The table below lists the maximum gap near the Fermi level and defect formation energy of 17 point defects in crystals that contain cadmium. All values were calculated with PBE in VASP.

\begin{tabular}{lrrrr}
\hline
crystal & crystal structure & defect & max. gap near the Fermi level (eV) & defect formation energy (eV) \\
\hline
Mg3CdTe4 & P-43m & Cd-on-Mg antisite, cell of 32 atoms & 1.681 & 0.85 \\
MgCd2Te2S & I-4m2 & H interstitial, cell of 31 atoms & 1.127 & 1.42 \\
Cd4SeS3 & P-43m & S-on-Se antisite, cell of 32 atoms & 0.905 & -0.08 \\
Cd2HgSeS2 & P3m1 & Se vacancy, +1.6\% biaxial strain in the (0001) plane, cell of 23 atoms & 0.961 & 1.38 \\
ZnCd2HgTe4 & I-4 & Te-on-Hg antisite, cell of 40 atoms & 0.353 & 1.52 \\
In2CdO4 & spinel & In-on-Cd antisite, cell of 28 atoms & 0.609 & -0.44 \\
Zn3CdO4 & Cm & O vacancy (site 5 of 8), cell of 31 atoms & 0.490 & 3.66 \\
Cd5Se2S3 & R3m & S vacancy (site 1 of 3), cell of 29 atoms & 0.777 & 2.60 \\
Mg3Zn2CdO6 & P3m1 & Mg vacancy (site 2 of 3), cell of 35 atoms & 0.993 & 8.34 \\
MgCdSeS & R3m & S-on-Se antisite, cell of 28 atoms & 1.622 & -0.23 \\
Zn2CdS3 & P3m1 & S vacancy (site 4 of 6), cell of 35 atoms & 1.566 & 1.99 \\
Cd2TeSe & P-4m2 & Cd-on-Te antisite, cell of 32 atoms & 0.514 & 2.21 \\
CdO & zinc blende & O vacancy, cell of 31 atoms & 1.004 & 2.36 \\
Cd2SeS & R3m & Se-on-S antisite, cell of 28 atoms & 0.627 & 0.01 \\
Zn4CdSeS4 & R3m & Cd-on-Zn antisite (site 3 of 4), cell of 30 atoms & 0.707 & 0.37 \\
CsCdF3 & cubic perovskite & Cd vacancy, cell of 39 atoms & 3.603 & 6.71 \\
Zn5CdSe2S4 & P3m1 & Se-on-Zn antisite (site 5 of 5), cell of 36 atoms & 0.887 & 3.43 \\
\hline
\end{tabular}

Knowing the maximum gap near the Fermi level of a crystal here tells one little about its defect formation energy. Although the maximum gap near the Fermi level of the Mg vacancy in Mg3Zn2CdO6 (0.993 eV) is close to that of the O vacancy in CdO (1.004 eV), their defect formation energies are well apart, at 8.34 eV and 2.36 eV. Of the crystals listed, the Cd vacancy in CsCdF3 has the largest maximum gap near the Fermi level, at 3.603 eV, and the Te-on-Hg antisite in ZnCd2HgTe4 has the smallest maximum gap near the Fermi level, at 0.353 eV. All defects considered here carry no charge. Their energies refer to atoms exchanged with the pure elements.